Formation energy and mean nearest-neighbour distance of crystals that contain germanium

The workflow computed formation energy and mean nearest-neighbour distance for 11 crystals that contain germanium. It used SevenNet-0 as the method and SevenNet 0.13.0 as the program. The results are collected in the following table. Unlike the other values, the mean atomic mass requires no calculation. The formula determines it.

<table>
<tr><th>crystal</th><th>structure</th><th>mean atomic mass (u)</th><th>formation energy (eV/atom)</th><th>mean nearest-neighbour distance (Å)</th></tr>
<tr><td>Li4MgZnSiGeO8</td><td>Pm</td><td>21.6</td><td>-2.27</td><td>1.8149</td></tr>
<tr><td>Mg2TiGeO6</td><td>R3</td><td>26.5</td><td>-2.52</td><td>1.9525</td></tr>
<tr><td>GeO2</td><td>Fd-3m</td><td>34.9</td><td>-1.54</td><td>1.7299</td></tr>
<tr><td>Y2Ge2O7</td><td>Fd-3m</td><td>39.6</td><td>-2.63</td><td>2.0020</td></tr>
<tr><td>GeSnSeS3</td><td>Ima2</td><td>61.1</td><td>-0.30</td><td>2.4991</td></tr>
<tr><td>NiGe</td><td>P2_13</td><td>65.7</td><td>-0.20</td><td>2.4533</td></tr>
<tr><td>TiPdGe</td><td>P-62m</td><td>75.6</td><td>-0.73</td><td>2.5826</td></tr>
<tr><td>HfVGe2</td><td>P4/mmm</td><td>93.7</td><td>-0.18</td><td>2.6222</td></tr>
<tr><td>LaCuAuGe2</td><td>I-4m2</td><td>108.9</td><td>-0.58</td><td>2.6970</td></tr>
<tr><td>HfRhGe</td><td>P-62m</td><td>118.0</td><td>-0.89</td><td>2.6310</td></tr>
<tr><td>Pt3Ge</td><td>I4/mcm</td><td>164.5</td><td>-0.32</td><td>2.5920</td></tr>
</table>

The largest mean nearest-neighbour distance in the table is that of LaCuAuGe2, 2.6970 Å. The smallest is that of GeO2, 1.7299 Å. Sorting by mean nearest-neighbour distance gives a rough picture of the mean atomic mass. Crystals with a larger mean nearest-neighbour distance mostly also have a higher mean atomic mass. LaCuAuGe2 and Pt3Ge are an example of an exception. Although the mean nearest-neighbour distance of LaCuAuGe2 is larger, at 2.6970 Å against 2.5920 Å, its mean atomic mass is lower, at 108.9 u against 164.5 u. The mean nearest-neighbour distance is almost equal for TiPdGe (2.5826 Å) and Pt3Ge (2.5920 Å). The mean atomic mass, however, is 75.6 u for the first and 164.5 u for the second.